# Crystals of four elements: estimated Vickers hardness and Poisson's ratio

Below you'll find 9 crystals of four elements with their estimated Vickers hardness and Poisson's ratio. These are calculated values. The method was PET-OMAD-S, run in UPET 0.3.1. Mean atomic mass needs no calculation here. The formula alone gives it.

| crystal | structure | estimated Vickers hardness (GPa) | Poisson's ratio | mean atomic mass (u) |
|---|---|---|---|---|
| AlIn5Sb4As2 | Pm | 3 | 0.29 | 103.2 |
| AlGa2As2P | I-4m2 | 6 | 0.27 | 57.9 |
| Al2Ga5Sb3As4 | R3m | 5 | 0.26 | 76.3 |
| Al3BAs2P2 | P3m1 | 7 | 0.28 | 37.9 |
| Al3SbAsP | P3m1 | 5 | 0.28 | 51.4 |
| AlGaIn4As6 | P3m1 | 4 | 0.29 | 83.8 |
| Al2Ga3In5Sb10 | Pm | 3 | 0.28 | 102.7 |
| Al4GaIn2N7 | Imm2 | 13 | 0.29 | 36.1 |
| Al2Ga2InAs5 | R3m | 5 | 0.28 | 68.3 |

4 crystals in the table contain antimony. Their mean estimated Vickers hardness is 4 GPa, against 7 GPa for the others. Mean atomic mass and estimated Vickers hardness mostly move in opposite directions. Where the mean atomic mass is higher, the estimated Vickers hardness is usually lower. Against this, AlGa2As2P has a higher mean atomic mass than Al3SbAsP (57.9 u against 51.4 u). Its estimated Vickers hardness, 6 GPa, is higher than that of Al3SbAsP, 5 GPa.